### Calculated density of states near the Fermi level, volume per atom and density, crystals that contain selenium

The table below lists the density of states near the Fermi level, volume per atom and density of 16 crystals that contain selenium, all calculated with LDA in SIESTA.

| crystal | structure | DOS within 0.2 eV of the Fermi level (states/eV per atom) | volume per atom (Å³) | density (g/cm³) |
|---|---|---|---|---|
| Sr2Zr2Te3Se3 | Amm2 | 0.20 | 29.4 | 5.53 |
| ZrSnSe4 | Cmmm | 0.24 | 26.1 | 5.57 |
| HfSnSe4 | Cmmm | 0.24 | 25.8 | 6.58 |
| HfTeSe | P-6m2 | 0.38 | 25.6 | 8.33 |
| NbSn2Se6 | C2/m | 0.29 | 23.6 | 6.27 |
| TiTeSe | P3m1 | 0.40 | 22.6 | 6.23 |
| GeSe | NiAs type | 0.15 | 22.1 | 5.70 |
| CdSe | rock salt | 0.32 | 21.9 | 7.24 |
| TiTlSeO | Pmm2 | 0.64 | 21.5 | 6.71 |
| InAgSe2 | I4_1/amd | 0.26 | 21.5 | 7.36 |
| Cu3AsSe4 | I-42m | 0.37 | 21.2 | 5.69 |
| MoSnSe2S2 | Cm | 0.35 | 20.8 | 5.82 |
| Ti2Se3S | P3m1 | 0.29 | 19.6 | 5.14 |
| NbReSe3S | P3m1 | 0.77 | 19.4 | 7.83 |
| ReSeS | P-6m2 | 0.83 | 17.6 | 9.33 |
| CoSe | P4/nmm | 1.09 | 16.1 | 7.11 |

The table showed a tendency for the volume per atom to be smaller in crystals whose density of states near the Fermi level was higher. One case ran the other way: HfTeSe, with the higher density of states near the Fermi level (0.38 states/eV per atom against 0.26 states/eV per atom for InAgSe2), had a volume per atom of 25.6 Å³, larger than the 21.5 Å³ of InAgSe2. For the 3 crystals that contain tellurium, the mean volume per atom came to 25.9 Å³. For the remaining crystals it came to 21.3 Å³. Of the crystals in the table, Sr2Zr2Te3Se3 had the largest volume per atom (29.4 Å³) and CoSe the smallest volume per atom (16.1 Å³).